Below are band gap and ionisation energy of 10 films that contain indium. All values were calculated with PBEsol in CP2K. The crystal structures were relaxed beforehand with PBE.

```
crystal            crystal structure    film  band gap (eV)  ionisation energy (eV)
InAlN2(110)                    I-42d   8.4 Å           0.81                   5.295
InP(110)                 zinc blende  10.5 Å           1.01                   5.316
InBiO3(100)                     Pnma   9.1 Å           1.65                   5.871
AlIn4P5(11-20)                   R3m   8.3 Å           1.41                   5.513
InBP2(11-20)                    P3m1   7.3 Å           0.57                   4.977
AlIn4Sb3N2(11-20)                R3m   4.1 Å           1.04                   4.982
In3SbAsN(11-20)                 P3m1   4.2 Å           1.26                   5.185
Sc4AlInN6(010)                  Cmmm  20.2 Å           0.36                   3.886
In2O3(10-11)                    R-3c   6.9 Å           1.55                   8.034
In2AsP(110)                    I-42d  17.2 Å           0.52                   4.936
```

Where the ionisation energy is higher, the band gap is usually larger too. InAlN2(110) does not fit this trend. Its ionisation energy is higher than that of AlIn4Sb3N2(11-20) (5.295 eV against 4.982 eV), yet its band gap is smaller (0.81 eV against 1.04 eV). The ionisation energy barely separates AlIn4Sb3N2(11-20) from In2AsP(110) (4.982 eV, 4.936 eV). The band gap does: 1.04 eV for AlIn4Sb3N2(11-20), 0.52 eV for In2AsP(110).